In this section I turn to 9 crystals of three elements. Their effective hole masses, as listed below, come from calculations with LDA that I carried out in SIESTA. The crystal structures used here had previously been relaxed with PBE+D3(BJ). I have included the mean atomic mass for reference. It is taken from the formula, not computed.

```
crystal,structure,hole mass (mₑ),mean atomic mass (u)
WSeS,Cm,0.736,98.29
W2TeSe3,Pmn2_1,0.917,122.03
ZnSnO2,P4mm,0.987,54.02
VOF3,P2_1/c,6.189,24.79
InB7N8,Imm2,0.808,18.91
Mo2TeSe3,Pmn2_1,0.996,92.74
WMoO4,P-3m1,0.520,57.30
WMoSe4,Pmma,0.885,99.28
Ga3InS4,P3m1,0.323,56.53
```

I have looked for a pattern linking effective hole mass and mean atomic mass in these data and found none that is clear. Among the crystals that contain oxygen, of which there are 3, the effective hole mass averages 2.565 mₑ, while among the rest it averages 0.777 mₑ.